Each of the 8 single layers in the table was calculated with LDA in CP2K, and the table gives the resulting in-plane Young's modulus and ionisation energy.

```
crystal    in-plane Young's modulus (N/m)  ionisation energy (eV)
GeSn2S6                                83                   6.737
SnS                                    33                   4.805
Bi                                     28                   4.445
ScSbTe2Se                              66                   5.394
Ge2Bi2S5                              144                   5.788
B2PN                                  183                   5.273
B4P3N                                 158                   5.557
Sb2Te2Se                               64                   5.151
```

The in-plane Young's modulus ranges from 28 N/m for Bi to 183 N/m for B2PN. There is a general tendency for a higher ionisation energy to go with a higher in-plane Young's modulus. The tendency does not hold for GeSn2S6 and B2PN. Although the ionisation energy of GeSn2S6 is higher (6.737 eV compared with 5.273 eV), its in-plane Young's modulus of 83 N/m is lower than the 183 N/m of B2PN.